**Table of volume per atom and density of states near the Fermi level for crystals of space group I4/mmm**

This table gives the volume per atom and density of states near the Fermi level of 10 crystals of space group I4/mmm. The values are results of calculations with r2SCAN-L in VASP. The mean atomic mass in the table was not computed. It is fixed by the chemical formula.

| crystal | volume per atom (Å³) | mean atomic mass (u) | DOS within 0.2 eV of the Fermi level (states/eV per atom) |
|---|---|---|---|
| AlNi2 | 11.40 | 48 | 0.6 |
| TaNbGe | 17.48 | 115 | 0.5 |
| AlHg2 | 22.69 | 143 | 0.4 |
| CaCu2Sn2 | 21.66 | 81 | 0.3 |
| AlCu3 | 12.22 | 54 | 0.3 |
| AlAu2 | 16.74 | 140 | 0.2 |
| Zr3C2N | 12.75 | 52 | 0.2 |
| La2CuO4 | 14.36 | 58 | 0.1 |
| GaSe | 20.61 | 74 | 0.1 |
| Lu2CuO4 | 11.86 | 68 | 0.1 |

Crystals with a larger volume per atom tend to have a higher mean atomic mass as well. The rule is not strict. Compare CaCu2Sn2 and AlAu2. The volume per atom of CaCu2Sn2 is larger, at 21.66 Å³ against 16.74 Å³. Yet its mean atomic mass is lower: 81 u against 140 u. Of all entries, AlHg2 has the largest volume per atom (22.69 Å³). At the other end stands AlNi2, with 11.40 Å³.